### Table of minimum direct gap and electron affinity for films that contain hydrogen

For 13 films that contain hydrogen, we calculated the minimum direct gap and electron affinity with PBEsol in the unnamed code, and the results are gathered in the table below.

| crystal | crystal structure | film | minimum direct gap (eV) | electron affinity (eV) |
|---|---|---|---|---|
| Sr10H2N5F3(001) | – | 13 Å, H at the surface | 1.399 | 1.262 |
| LiH(110) | rock salt | 4.2 Å | 2.667 | 1.377 |
| NaHO(010) | P2_1/m | 6.7 Å | 2.853 | 1.420 |
| Li4HN(110) | I4_1/a | 3.4 Å | 1.314 | 1.462 |
| LaH3(110) | Fm-3m | 9.7 Å | 0.596 | 1.762 |
| Li2HCl(11-20) | R-3m | 15.0 Å | 3.683 | 1.781 |
| RbGaSbH(11-20) | P3m1 | 8.7 Å | 1.631 | 2.776 |
| MgH2(100) | rutile | 15.6 Å | 3.394 | 2.943 |
| Cs2PtH2Br4(110) | – | 8 Å, H at the surface | 2.573 | 2.975 |
| HC2N3(110) | Cmc2_1 | 7.7 Å | 3.326 | 3.587 |
| SrCdSnH2(11-20) | P3m1 | 7.1 Å | 0.699 | 3.740 |
| Si3SnH(100) | – | 13 Å, H-capped, H at the surface | 0.832 | 3.848 |
| CdHClO(11-20) | P6_3mc | 7.3 Å | 3.007 | 4.179 |

In this table, the minimum direct gap and the electron affinity show no clear relation to each other. For the minimum direct gap, the two extremes are Li2HCl(11-20), at 3.683 eV, and LaH3(110), at 0.596 eV.